Results for crystals that contain zirconium: mean nearest-neighbour distance and effective hole mass

The table below collects the mean nearest-neighbour distance and effective hole mass of 14 crystals that contain zirconium, all of which were calculated with PBEsol in VASP 6.6.1.

```
crystal             mean nearest-neighbour distance (Å)  hole mass (mₑ)
ZrHf3S8 (Amm2)                                   2.5145             0.3
ZrHfSe2O2 (Pmm2)                                 2.2186             0.4
Zr3HfPb4O12 (I4mm)                               2.1294             0.6
ZrHfSnPbO6 (Imm2)                                2.1109             0.6
SrCaZr2O6 (I-42m)                                2.1690             0.9
Sr3Zr2O7 (I4/mmm)                                2.1907             1.4
ZrSiN2O (Cm)                                     1.7776             1.4
ZrHf2TiO8 (I-42m)                                1.9718             1.5
ZrSi2GeO8 (Pm)                                   1.8399             1.7
KScZr2O6 (Amm2)                                  2.0892             1.8
Zr3GeO8 (P2/m)                                   2.0048             1.9
ZrGe2SnO6 (R3m)                                  2.0014             2.0
Zr2GeSnO8 (I-42m)                                1.9492             2.0
ZrHfO4 (P2_12_12)                                2.0348             2.4
```

Within this set, ZrHf3S8 has the largest mean nearest-neighbour distance, at 2.5145 Å, whereas ZrSiN2O has the smallest mean nearest-neighbour distance, at 1.7776 Å. In most cases, a crystal whose effective hole mass is larger than that of another has the smaller mean nearest-neighbour distance of the two, though some pairs depart from this pattern. ZrHfO4 runs against this tendency: its effective hole mass of 2.4 mₑ is larger than that of ZrSiN2O (1.4 mₑ), yet its mean nearest-neighbour distance, 2.0348 Å, is larger than the 1.7776 Å found for ZrSiN2O.

It should be kept in mind that such calculations do not establish whether every one of these crystals can be synthesised, and some are known only as hypothetical structures.